### Outward shift of the neighbours and maximum shift of a host atom in point defects in crystals that contain tellurium

The table lists the outward shift of the neighbours and maximum shift of a host atom of 11 point defects in crystals that contain tellurium, calculated with r2SCAN in the unnamed code.

```
crystal        crystal structure                                                       defect  mean outward shift of neighbours (Å)  max. shift of a host atom (Å)
PtTe2                  CdI2 type                          Pt-on-Te antisite, cell of 27 atoms                                 −0.17                            0.4
Hg6TeSe5                    P3m1                   Hg vacancy (site 5 of 6), cell of 35 atoms                                 −0.17                            0.3
AuPd2Te6                   P-31m                          Pd-on-Te antisite, cell of 27 atoms                                 −0.10                            0.4
Bi2Sb4Te9                      –     Sb-on-Te antisite (site 3 of 9), sheet, cell of 30 atoms                                 −0.07                            0.1
SnPbTeS                      R3m                                  S vacancy, cell of 27 atoms                                 −0.06                            0.1
GaInTe2                   P4/mmm                                 In vacancy, cell of 31 atoms                                  0.02                            0.1
Pt3Te4Se2                     Cm                   Te vacancy (site 3 of 4), cell of 26 atoms                                  0.06                            0.1
Sn3PbTe4                    Cmmm            Te-on-Sn antisite (site 2 of 2), cell of 32 atoms                                  0.09                            0.1
ZnCd3Te2Se2                 P3m1  Te-on-Se antisite (next to 3 Cd and 1 Zn), cell of 32 atoms                                  0.12                            0.1
Zn3Hg3Te2Se3S               P31m                          Hg-on-Zn antisite, cell of 36 atoms                                  0.17                            0.2
Bi3SbTe6                       –            Bi vacancy (site 3 of 3), sheet, cell of 19 atoms                                  0.26                            2.7
```

Among the crystals listed, the outward shift of the neighbours gives no clear indication of the maximum shift of a host atom.